The formation energy, maximum zone-centre phonon frequency without LO shift and mean nearest-neighbour distance shown for these 15 crystals of space group R32 that contain oxygen are calculated values, obtained with MACE-MPA-0 in MACE. No calculation is behind the mean atomic mass. The formula of each crystal determines it.

| crystal | formation energy (eV/atom) | max. phonon at Γ, no LO shift (cm⁻¹) | mean nearest-neighbour distance (Å) | mean atomic mass (u) |
|---|---|---|---|---|
| LaIn2SbO6 | -1.978 | 593 | 2.19 | 58.63 |
| BaSc2ZrO6 | -3.286 | 704 | 2.08 | 41.45 |
| BaAl2PbO6 | -2.326 | 642 | 2.05 | 49.45 |
| SrSc2ZrO6 | -3.345 | 705 | 2.07 | 36.48 |
| SrZrGa2O6 | -2.495 | 708 | 2.03 | 41.43 |
| SrHfAl2O6 | -3.147 | 776 | 1.97 | 41.61 |
| LaSc2InO6 | -3.091 | 640 | 2.11 | 43.96 |
| BaSc2HfO6 | -3.310 | 709 | 2.07 | 50.17 |
| SrHfTi2O6 | -3.081 | 617 | 2.04 | 45.78 |
| BaSc2TiO6 | -3.164 | 731 | 2.00 | 37.11 |
| BaAl2RuO6 | -2.080 | 777 | 1.95 | 38.84 |
| SrHf3O6 | -3.134 | 653 | 2.10 | 71.91 |
| CaSc2NbO6 | -3.078 | 698 | 2.00 | 31.89 |
| MgAl2SnO6 | -2.518 | 705 | 1.93 | 29.30 |
| MgNbAl2O6 | -2.765 | 743 | 1.91 | 26.72 |

Across the table, maximum zone-centre phonon frequencies without LO shift run from 593 cm⁻¹ for LaIn2SbO6 to 777 cm⁻¹ for BaAl2RuO6. Where the maximum zone-centre phonon frequency without LO shift is higher, the mean nearest-neighbour distance is usually smaller. BaSc2HfO6 and CaSc2NbO6 do not fit the pattern. The maximum zone-centre phonon frequency without LO shift of BaSc2HfO6, 709 cm⁻¹, is higher than that of CaSc2NbO6, 698 cm⁻¹, but its mean nearest-neighbour distance is larger: 2.07 Å versus 2.00 Å. Those that contain aluminium, 5 in all, reach a mean maximum zone-centre phonon frequency without LO shift of 729 cm⁻¹, while the remaining crystals average 676 cm⁻¹. No simple trend in maximum zone-centre phonon frequency without LO shift appears down the group: BaSc2TiO6 731 cm⁻¹, BaSc2ZrO6 704 cm⁻¹, BaSc2HfO6 709 cm⁻¹.